Calculated maximum shift of a host atom, gap between filled and empty levels, maximum atomic spin moment and defect formation energy for point defects in crystals that contain nitrogen

Here are maximum shift of a host atom, gap between filled and empty levels, maximum atomic spin moment and defect formation energy for 15 point defects in crystals that contain nitrogen. Every value was calculated with PBE, using the unnamed code.

| crystal | crystal structure | defect | max. shift of a host atom (Å) | gap between filled and empty levels (eV) | max. spin moment of an atom (μB) | defect formation energy (eV) |
|---|---|---|---|---|---|---|
| Ge3N4 | P6_3/m | N vacancy (site 1 of 2), cell of 41 atoms | 0.09 | 0.00 | 0.045 | 2.5 |
| MgZnSi2N4 | P2_1 | N vacancy (site 1 of 4), cell of 31 atoms | 0.14 | 0.41 | 0.064 | 5.1 |
| Zn2GeSnN4 | Pc | Zn vacancy (site 2 of 2), cell of 31 atoms | 0.19 | 0.00 | 0.292 | 4.8 |
| Si3Ge3N8 | Pm | Ge vacancy (site 2 of 3), cell of 41 atoms | 0.20 | 0.00 | 0.693 | 8.6 |
| ScGa2N3 | P6_3mc | Ga vacancy (site 1 of 2), cell of 47 atoms | 0.24 | 0.12 | 0.569 | 6.9 |
| ZrHf2N4 | Pm | F interstitial, cell of 29 atoms | 0.40 | 0.27 | 0.445 | -1.9 |
| ZnAl6SiN8 | Pm | Zn-on-N antisite (site 5 of 6), cell of 32 atoms | 0.40 | 0.26 | 0.068 | 9.4 |
| GaIn3N4 | P-43m | Ga vacancy, cell of 31 atoms | 0.42 | 0.11 | 0.471 | 7.0 |
| AlGaIn4N6 | Cm | N interstitial, cell of 37 atoms | 0.61 | 0.00 | 0.247 | 3.0 |
| BN | zinc blende | N interstitial, cell of 33 atoms | 0.62 | 0.00 | 0.174 | 11.4 |
| InAlN2 | P3m1 | N interstitial, +1.5% biaxial strain in the (0001) plane, cell of 37 atoms | 0.71 | 0.00 | 0.263 | 2.8 |
| AlIn3P3N | Amm2 | In vacancy (next to 1 N), cell of 31 atoms | 0.76 | 0.00 | 0.387 | 3.9 |
| In5BN6 | Cm | N interstitial, cell of 37 atoms | 0.80 | 0.00 | 0.252 | 2.1 |
| GaAlN2 | Cm | Ga interstitial, cell of 49 atoms | 0.88 | 0.22 | 0.070 | 8.8 |
| Ga4P3N | P-4m2 | P interstitial, cell of 33 atoms | 0.92 | 0.05 | 0.099 | 1.2 |

For the N vacancy in Ge3N4 the maximum atomic spin moment is 0.045 μB, the smallest in the set, whereas the Ge vacancy in Si3Ge3N8 reaches 0.693 μB, the largest. No clear trend links gap between filled and empty levels to maximum atomic spin moment in this set. For these defects, the charge is neutral and the reference for exchanged atoms is the pure elements.